### Calculated minimum optical phonon frequency, Debye temperature, bulk modulus and elastic constant C13 of crystals of space group P3m1

We report the minimum optical phonon frequency, Debye temperature, bulk modulus and elastic constant C13 of 12 crystals of space group P3m1. The values were obtained from MACE-MPA-0 calculations in MACE.

| crystal | min. optical phonon at Γ (cm⁻¹) | elastic Debye temperature (K) | bulk modulus (GPa) | C13 (GPa) |
|---|---|---|---|---|
| AuPdSnBi | 63.97 | 150.50 | 76 | 56 |
| MgHgSe2 | 40.73 | 180.10 | 42 | 28 |
| Zn6TeSe4S | 27.79 | 252.38 | 55 | 32 |
| AlGa5Sb3As3 | 29.97 | 260.55 | 54 | 29 |
| AlCuPt | 85.65 | 288.80 | 148 | 113 |
| NbCo2Cu | 71.79 | 314.37 | 141 | 70 |
| CoNiPt | 89.00 | 386.09 | 216 | 127 |
| Al2Ga3InP6 | 45.71 | 397.66 | 82 | 47 |
| Co3Ir2Ru | 70.84 | 432.77 | 278 | 155 |
| NiIrRu2 | 97.59 | 453.41 | 289 | 167 |
| Hf2Nb3VN6 | 59.98 | 461.12 | 264 | 223 |
| TiVMoN3 | 63.55 | 613.98 | 256 | 202 |

There is a tendency for the elastic constant C13 to be higher where the Debye temperature is higher. A departure from this pattern appears for AlGa5Sb3As3 and AuPdSnBi. The Debye temperature is higher for AlGa5Sb3As3 (260.55 K) than for AuPdSnBi (150.50 K), yet the elastic constant C13 is lower for AlGa5Sb3As3 (29 GPa) than for AuPdSnBi (56 GPa). Of all crystals listed, TiVMoN3 has the highest Debye temperature (613.98 K), while AuPdSnBi has the lowest Debye temperature (150.50 K).